Calculated formation energy and mean nearest-neighbour distance are given for 10 crystals of space group P4mm. The calculations were done with rev-vdW-DF2 in VASP.

| crystal | formation energy (eV/atom) | mean nearest-neighbour distance (Å) |
|---|---|---|
| Mn2BiCl | 0.03 | 2.510 |
| MgSnO2 | -1.97 | 2.063 |
| GeSnI2O2 | -1.01 | 2.588 |
| Cr2PCl | -0.09 | 2.336 |
| Ni2Ir2SiGe | -0.30 | 2.366 |
| ZnSnSe2 | -0.25 | 2.636 |
| BeSnS2 | -0.37 | 2.385 |
| FeSbO3 | -1.34 | 1.967 |
| LiPO2 | -1.49 | 1.841 |
| Sn5PbO6 | -1.41 | 2.249 |

- When the crystals are compared, a higher formation energy is usually matched by a larger mean nearest-neighbour distance.
- Cr2PCl is an exception. Its formation energy is higher than that of GeSnI2O2 (-0.09 eV/atom against -1.01 eV/atom). Yet its mean nearest-neighbour distance, 2.336 Å, is smaller than that of GeSnI2O2, 2.588 Å.
- Of all entries, the mean nearest-neighbour distance of ZnSnSe2 is largest (2.636 Å). That of LiPO2 is smallest (1.841 Å).